Table of ionisation energy, minimum direct gap and electron affinity for sheets that contain scandium

The table below lists the ionisation energy, minimum direct gap and electron affinity of 8 sheets that contain scandium, as I calculated them with r2SCAN in VASP.

| crystal | ionisation energy (eV) | minimum direct gap (eV) | electron affinity (eV) |
|---|---|---|---|
| Sc2Pb2S5 | 6.48 | 1.854 | 5.59 |
| Sc2Sn2S5 | 5.75 | 1.051 | 5.44 |
| Sc2Ge2S5 | 6.16 | 1.170 | 4.99 |
| Sc6Te4Se4S | 5.77 | 1.412 | 4.95 |
| Sc4Te3Se3 | 5.74 | 0.849 | 4.93 |
| Sc2TeSe2 | 5.75 | 1.430 | 4.84 |
| Sc2GeTe4 | 5.63 | 1.373 | 4.49 |
| ScCl3 | 8.57 | 4.389 | 4.18 |

Where the minimum direct gap is larger, the ionisation energy tends to be higher too. One deviation concerns Sc2TeSe2 and Sc2Ge2S5: with 1.430 eV against 1.170 eV, Sc2TeSe2 has the larger minimum direct gap, yet its ionisation energy, 5.75 eV, is lower than the 6.16 eV of Sc2Ge2S5.

I find another exception in Sc2GeTe4 versus Sc2Sn2S5. The minimum direct gap is larger for Sc2GeTe4, 1.373 eV against 1.051 eV, but the ionisation energy of Sc2GeTe4 (5.63 eV) is lower than that of Sc2Sn2S5 (5.75 eV). For the crystals that contain tellurium, 4 in all, the ionisation energy averages 5.72 eV, while the others average 6.74 eV.